Results for point defects in crystals that contain tellurium: gap between filled and empty levels and maximum atomic spin moment

The table lists the gap between filled and empty levels and maximum atomic spin moment of 6 point defects in crystals that contain tellurium. All values were calculated with HSE06 in VASP. All structures had first been relaxed with rev-vdW-DF2.

| crystal | crystal structure | defect | gap between filled and empty levels (eV) | max. spin moment of an atom (μB) |
|---|---|---|---|---|
| Mo2Te3S | P3m1 | S interstitial, cell of 25 atoms | 0.071 | 0.000 |
| GeBi2Sb2Te7 | P3m1 | Ti-doped, cell of 36 atoms | 0.299 | 1.034 |
| GeBi4Te7 | P-3m1 | Ge interstitial, cell of 37 atoms | 0.000 | 0.000 |
| MoTe2 | R3m | 8.33% Fe | 0.405 | 2.835 |
| Sc2Ge2Te5 | P-3m1 | H interstitial, cell of 37 atoms | 0.890 | 0.305 |
| WMoTe4 | P-6m2 | Al-doped, cell of 24 atoms | 0.000 | 0.295 |

In most pairs of crystals, the one with the larger gap between filled and empty levels also has the larger maximum atomic spin moment. The S interstitial in Mo2Te3S is an exception. Its gap between filled and empty levels is larger than that of Al-doped WMoTe4, 0.071 eV against 0.000 eV. Yet its maximum atomic spin moment is smaller, 0.000 μB against 0.295 μB.